So we have 7 sheets that contain selenium. For each, the table shows the minimum direct gap and effective hole mass, calculated with r2SCAN+rVV10. The code was VASP 6.6.1. Before these runs, the structures had already been relaxed, using PBE+D3(BJ).

```
crystal	form	minimum direct gap (eV)	hole mass (mₑ)
PtSnSe3S	2 layers	1.205	0.418
Hf3TeSe5	2 layers	1.401	0.185
Sn3Se4S2	2 layers	0.998	0.374
Al2TeSe	single layer	2.471	0.233
Ga2InSe2S	2 layers	1.891	4.100
GaInTeSe	2 layers	0.618	0.246
Sn2Se3S	single layer	1.163	0.405
```

Sort by the effective hole mass and look at the minimum direct gap. It jumps around. No clear relation. Which crystal has the largest minimum direct gap? That's Al2TeSe, at 2.471 eV. The smallest belongs to GaInTeSe, at 0.618 eV.